## Table of distance to the site's neighbours, substitution energy and change in volume per atom for cadmium-doped crystals

For 8 cadmium-doped crystals, the distance to the site's neighbours, substitution energy and change in volume per atom were computed with PET-OMat-S+D3(BJ) using UPET 0.3.1, and the results are collected in the following table.

```
crystal	crystal structure	defect	mean distance to neighbours (Å)	substitution energy (eV)	change in volume (%)
RbLi2H3	P-3m1	Cd-doped, cell of 24 atoms	2.12	1.888	1.369
LaGaO3	R-3c	Cd-doped, cell of 30 atoms	2.20	4.069	4.222
InCuO2	P6_3/mmc	Cd-doped, cell of 32 atoms	2.29	1.689	0.718
CaF2	fluorite	Cd-doped, cell of 48 atoms	2.37	5.420	-0.066
Ga2S3	Cc	Cd-doped, cell of 30 atoms	2.51	1.308	1.797
GaIn2AsP2	Cm	Cd-doped, cell of 36 atoms	2.56	0.590	-0.174
Zn2Hg2SeS3	P3m1	Cd-doped, cell of 48 atoms	2.58	0.101	1.005
AlGa5Sb2As4	Cm	Cd-doped, cell of 24 atoms	2.64	1.037	1.280
```

The lowest substitution energy was calculated for Cd-doped Zn2Hg2SeS3, 0.101 eV, whereas Cd-doped CaF2 reaches the highest substitution energy in the set, 5.420 eV. The substitution energies roughly run against the distances to the site's neighbours, with the lower substitution energies found mostly among the crystals of larger distance to the site's neighbours. A counterexample is Cd-doped CaF2, whose distance to the site's neighbours (2.37 Å) is larger than that of Cd-doped RbLi2H3 (2.12 Å) but whose substitution energy (5.420 eV) is higher than the value for Cd-doped RbLi2H3 (1.888 eV).

The defect energies are for neutral defects, with atoms exchanged with the pure elements.